# Density, volume per atom and band gap calculated for crystals of two elements

For 11 crystals of two elements, the density, volume per atom and band gap were calculated with PBE+D3, using GPAW. The results are given in the table below.

| crystal | density (g/cm³) | volume per atom (Å³) | band gap (eV) |
|---|---|---|---|
| CsBr (CsCl type) | 4.173 | 42.345 | 4.25 |
| CdTe (zinc blende) | 5.797 | 34.378 | 0.74 |
| LaIn3 (Cu3Au type) | 7.544 | 26.599 | 0.00 |
| AuSn2 (fluorite) | 9.526 | 25.239 | 0.00 |
| SnO2 (P6_222) | 3.666 | 22.752 | 1.96 |
| InS (rock salt) | 5.471 | 22.291 | 0.00 |
| Cu2Se (R-3m) | 5.745 | 19.854 | 0.59 |
| ZnS (rock salt) | 5.015 | 16.132 | 0.00 |
| BAs (zinc blende) | 5.186 | 13.724 | 1.19 |
| LaH3 (Fm-3m) | 5.621 | 10.481 | 0.00 |
| SiO2 (rutile) | 4.125 | 8.062 | 5.01 |

In most cases, a larger band gap goes together with a lower density. Comparing CdTe with ZnS shows an exception. The band gap of CdTe is larger (0.74 eV against 0.00 eV), while its density is higher (5.797 g/cm³ against 5.015 g/cm³).